**Mean nearest-neighbour distance, density and formation energy of crystals of space group Cmmm that contain ruthenium**

For 16 crystals of space group Cmmm that contain ruthenium, the mean nearest-neighbour distance, density and formation energy were calculated with PBEsol in VASP 6.6.1 and collected in the table below.

\begin{tabular}{lrrr}
\hline
crystal & mean nearest-neighbour distance (Å) & density (g/cm³) & formation energy (eV/atom) \\
\hline
CuRu & 2.551 & 10.691 & 0.4215 \\
ZrRu3N4 & 2.116 & 9.330 & -0.0753 \\
NiRu3Si8 & 2.365 & 5.657 & -0.3704 \\
Al4RuMo & 2.624 & 5.858 & -0.3398 \\
TiRuPb4O8 & 2.114 & 9.472 & -1.5116 \\
RuPbS4 & 2.385 & 5.619 & 0.0095 \\
TiRuS4 & 2.327 & 4.276 & -0.7355 \\
Sr4TiRuO8 & 2.097 & 5.527 & -2.7048 \\
Al2CuRu & 2.553 & 6.958 & -0.5125 \\
CoRu & 2.508 & 10.761 & 0.4222 \\
Ca4TiRuO8 & 2.013 & 4.205 & -2.6961 \\
PtRuO4 & 1.953 & 9.419 & -0.8744 \\
Ta2NbRuO8 & 2.002 & 8.299 & -2.4047 \\
RuPbSe4 & 2.511 & 6.808 & 0.0758 \\
CoNiRu2Si4 & 2.464 & 7.678 & -0.4978 \\
Ba4TiRuO8 & 2.188 & 6.564 & -2.6647 \\
\hline
\end{tabular}

The crystals with the larger mean nearest-neighbour distance generally also had the higher formation energy. Compared with RuPbS4, Al2CuRu had a larger mean nearest-neighbour distance, 2.553 Å against 2.385 Å, but a lower formation energy, −0.5125 eV/atom against 0.0095 eV/atom, contrary to the tendency. Another exception was found for Al4RuMo and CoRu. Although Al4RuMo had the larger mean nearest-neighbour distance, at 2.624 Å compared with 2.508 Å for CoRu, its formation energy (−0.3398 eV/atom) was lower than that of CoRu (0.4222 eV/atom). The mean nearest-neighbour distance was almost equal for ZrRu3N4 (2.116 Å) and Sr4TiRuO8 (2.097 Å), whereas the formation energy was distinctly different (−0.0753 eV/atom and −2.7048 eV/atom). The mean nearest-neighbour distance ranged from 1.953 Å for PtRuO4 to 2.624 Å for Al4RuMo. The series Ca4TiRuO8 2.013 Å, Sr4TiRuO8 2.097 Å, Ba4TiRuO8 2.188 Å showed the mean nearest-neighbour distance increasing steadily as one element moved down its group.